**Sheets that contain gallium compared by band gap and energy above the bulk**

The table lists the band gap and energy above the bulk of 10 sheets that contain gallium, calculated with PBE+D3(BJ) in VASP 6.6.1.

| crystal | form | band gap (eV) | energy above the bulk (J/m²) |
|---|---|---|---|
| Ga3SeS2 | 2 layers | 1.778 | 0.31 |
| YGaSe3 | 2 layers | 0.000 | 0.52 |
| NbGaSe2S2 | 2 layers | 0.000 | 0.43 |
| GaCuTeS | single layer | 0.000 | 0.44 |
| Ga5In3Se8 | 2 layers | 1.223 | 0.31 |
| Ga6SeS5 | 2 layers | 1.850 | 0.31 |
| LaGaTe3 | single layer | 0.000 | 0.45 |
| GaTlS2 | 2 layers | 0.422 | 0.38 |
| GaTlSeS | 3 layers | 0.000 | 0.35 |
| GaInO2 | 3 layers | 0.000 | 0.49 |

Where the band gap is larger, the energy above the bulk is mostly lower. GaTlS2 runs against this: its band gap is larger than that of GaTlSeS (0.422 eV against 0.000 eV), but its energy above the bulk is higher (0.38 J/m² against 0.35 J/m²). The 6 crystals that contain sulfur have a mean energy above the bulk of 0.37 J/m², the others one of 0.44 J/m².